### Summary of distance to the site's neighbours and change in volume per atom for point defects in crystals that contain sulfur

Listed below are 19 point defects in crystals that contain sulfur together with their distance to the site's neighbours and change in volume per atom. Each value comes from a calculation with r2SCAN+D3(BJ) in VASP 6.6.1.

```
crystal	crystal structure	defect	mean distance to neighbours (Å)	change in volume (%)
ZrSn3S8	C2/m	12.5% Sb	2.91	7.1
TiS3	P2_1/m	25% Sc	2.63	3.3
WMo3S8	Pmm2	Sb-doped, cell of 24 atoms	2.77	2.7
Mo4Te2Se3S3	P3m1	8.33% Sb	2.64	2.7
Ta2Se3S	P3m1	I-doped, cell of 24 atoms	2.86	2.3
ZnIn2S4	R3m	6.25% Sb	2.88	1.6
NbWSe3S	P3m1	8.33% Bi	2.91	1.3
TiMoS4	P-6m2	25% Cl	2.56	1.2
W2Te2SeS	P3m1	Cl-doped, cell of 24 atoms	2.56	1.1
WSeS	Pm	12.5% Cl	2.53	0.5
WMoSeS3	P3m1	Re-doped, cell of 24 atoms	2.39	0.1
W2Mo2Te3S5	P3m1	Bi-doped, cell of 36 atoms	2.91	0.1
VWMo2S8	Pmm2	6.25% As	2.53	0.0
SnSeS	P3m1	6.67% In	2.73	-0.1
HgS	P3_221	P-doped, cell of 24 atoms	2.41	-0.3
GeS2	P4_2/nmc	Zn-doped, cell of 24 atoms	2.29	-0.7
VS2	CdI2 type	P-doped, cell of 27 atoms	2.36	-0.9
TaMoTeS3	P3m1	N-doped, cell of 24 atoms	2.03	-1.1
Zr2Sn2SeS7	P3m1	Al-doped, cell of 36 atoms	2.45	-2.9
```

The change in volume per atom and the distance to the site's neighbours mostly move in the same direction. A crystal with a larger change in volume per atom usually also has a larger distance to the site's neighbours. Comparing TiS3 with 25% Sc with Bi-doped W2Mo2Te3S5 shows an exception. The change in volume per atom of TiS3 with 25% Sc is larger (3.3 % against 0.1 %), while its distance to the site's neighbours is smaller (2.63 Å against 2.91 Å).